**A survey of crystals of space group Imm2 by calculated effective electron mass, effective hole mass, band gap and formation energy**

In what follows, 10 crystals of space group Imm2 are compared by their effective electron mass, effective hole mass, band gap and formation energy, all calculated with PBEsol in VASP.

| crystal | electron mass (mₑ) | hole mass (mₑ) | band gap (eV) | formation energy (eV/atom) |
|---|---|---|---|---|
| AlIn4AsP4 | 0.1 | 0.140 | 0.7 | -0.25 |
| ZnCd2Hg2S5 | 0.1 | 0.152 | 0.4 | -0.47 |
| Zn5Te2Se2S | 0.1 | 0.213 | 1.0 | -0.55 |
| Ga2BP3 | 0.3 | 0.240 | 0.7 | -0.29 |
| Zn5TeSe3S | 0.1 | 0.244 | 1.0 | -0.62 |
| Ga3Sb2As5 | 0.2 | 0.262 | 0.3 | -0.08 |
| GaInTeS2 | 0.2 | 0.532 | 1.7 | -0.51 |
| BaGe6N8 | 0.8 | 1.242 | 2.9 | -0.38 |
| Mg3Pb2SeS4 | 1.1 | 1.279 | 0.9 | -0.91 |
| HfSi2GeO8 | 0.4 | 1.545 | 2.8 | -2.64 |

Of the crystals listed, HfSi2GeO8 has the largest effective hole mass, 1.545 mₑ, and AlIn4AsP4 the smallest, 0.140 mₑ. In general, a larger effective electron mass goes together with a larger effective hole mass, though not in every case. Against this tendency, Ga2BP3 has a larger effective electron mass than Ga3Sb2As5 (0.3 mₑ against 0.2 mₑ) but a smaller effective hole mass (0.240 mₑ against 0.262 mₑ). The 3 crystals that contain zinc have a mean effective hole mass of 0.203 mₑ, the others one of 0.749 mₑ.